Below, the maximum gap near the Fermi level and maximum atomic spin moment of 16 point defects in crystals that contain oxygen are shown. These values were obtained from HSE06 calculations in VASP. For the structures, an earlier relaxation with r2SCAN was used.

| crystal | crystal structure | defect | max. gap near the Fermi level (eV) | max. spin moment of an atom (μB) |
|---|---|---|---|---|
| MnH4Cl2O2 | C2/m | S-doped, cell of 36 atoms | 2.0 | 4.59 |
| BiFeO3 | R3c | Au-doped, cell of 40 atoms | 2.3 | 4.12 |
| InGaZnO4 | R3m | Cr-doped, cell of 28 atoms | 3.1 | 2.92 |
| MoO2 | fluorite | P-doped, cell of 48 atoms | 2.0 | 1.82 |
| Li6PBrO5 | F-43m | O interstitial, cell of 53 atoms | 5.1 | 1.37 |
| TiO2 | Pbcn | Ti vacancy, cell of 23 atoms | 1.3 | 0.74 |
| RhBO3 | R-3c | Pt-doped, cell of 40 atoms | 1.5 | 0.61 |
| MgZn2O3 | P3m1 | N-doped, cell of 24 atoms | 1.8 | 0.57 |
| Ca2SiO4 | I4/mmm | Sb-doped, cell of 35 atoms | 3.4 | 0.40 |
| Mg2GeO4 | spinel | P-doped, cell of 56 atoms | 1.5 | 0.38 |
| ZrO2 | P4_2/nmc | 6.25% Ag | 3.4 | 0.27 |
| LiNbO3 | R3c | 25% Te | 2.5 | 0.26 |
| MgO | rock salt | Mg vacancy, cell of 31 atoms | 6.2 | 0.20 |
| Ta2O5 | Cmmm | 25% Sn | 3.1 | 0.19 |
| LuScAl2O6 | P-3m1 | F-doped, cell of 30 atoms | 5.3 | 0.19 |
| Ca3SnO | Pm-3m | P-doped, cell of 40 atoms | 0.2 | 0.01 |

At the top of the range in maximum atomic spin moment stands S-doped MnH4Cl2O2, with 4.59 μB. At the bottom stands P-doped Ca3SnO, with 0.01 μB. For these crystals, the maximum atomic spin moment cannot be told from the maximum gap near the Fermi level. No clear relation is found.